# Table of lattice parameter b and band gap: crystals of space group P2_1 that contain arsenic

For 7 crystals of space group P2_1 that contain arsenic, lattice parameter b and band gap were calculated with PBEsol in GPAW, and the table gives the results.

```
crystal        b (Å)  band gap (eV)
Na3AsSe2S2    7.1219          0.747
SiGeAs2O      6.0924          0.615
Ir2SbAsS2     5.9007          1.111
Sc2V2AlGaAs2  5.1738          0.000
FePdAs2Se2    5.8457          0.290
InCo2As       4.7239          0.000
Al2GaInSbAs3  5.8865          0.599
```

Where the lattice parameter b is larger, the band gap is mostly larger too. An exception is Na3AsSe2S2. Its lattice parameter b, 7.1219 Å, is larger than that of Ir2SbAsS2, 5.9007 Å, but its band gap, 0.747 eV, is smaller than the 1.111 eV of Ir2SbAsS2. With lattice parameter b 5.9007 Å for Ir2SbAsS2 and 5.8865 Å for Al2GaInSbAs3, the two are close, yet their band gaps differ clearly: 1.111 eV against 0.599 eV. The band gaps from PBEsol usually fall short of measured ones.